This entry records net spin moments per atom of 15 crystals that contain manganese. The values were calculated with PBEsol, using VASP 6.6.1. The mean atomic mass is listed for reference. It was not computed. It is fixed by the formula.

| crystal | structure | net moment per atom (μB) | mean atomic mass (u) |
|---|---|---|---|
| MnCoNiPt | P4mm | 1.56 | 92 |
| MnZnS2 | P3m1 | 1.25 | 46 |
| MnRh2Ge | Heusler | 1.16 | 83 |
| K2MnS2 | Ibam | 1.00 | 39 |
| Mn2Au3Ir3 | P-4m2 | 0.93 | 160 |
| K2MnCoF6 | P4/mmm | 0.77 | 31 |
| V2MnNiO7 | C2 | 0.62 | 30 |
| Mn3Al5Cu3Hg | P4mm | 0.55 | 58 |
| Mn5B2 | C2/c | 0.26 | 42 |
| MnIr3Si4 | R3 | 0.24 | 93 |
| MnCo3Si4 | R3 | 0.18 | 43 |
| Mn3Al | Pm-3n | 0.15 | 48 |
| MnCoP4 | P2/m | 0.10 | 40 |
| MnAuSb | I-4m2 | 0.00 | 125 |
| LiMnSb2 | P4/nmm | 0.00 | 76 |

MnCoNiPt and MnIr3Si4 have nearly equal mean atomic mass, 92 u and 93 u. Yet for MnCoNiPt the net spin moment per atom is 1.56 μB, and for MnIr3Si4 it is 0.24 μB. Now compare mean atomic mass and net spin moment per atom. In this table there is no clear relation between them.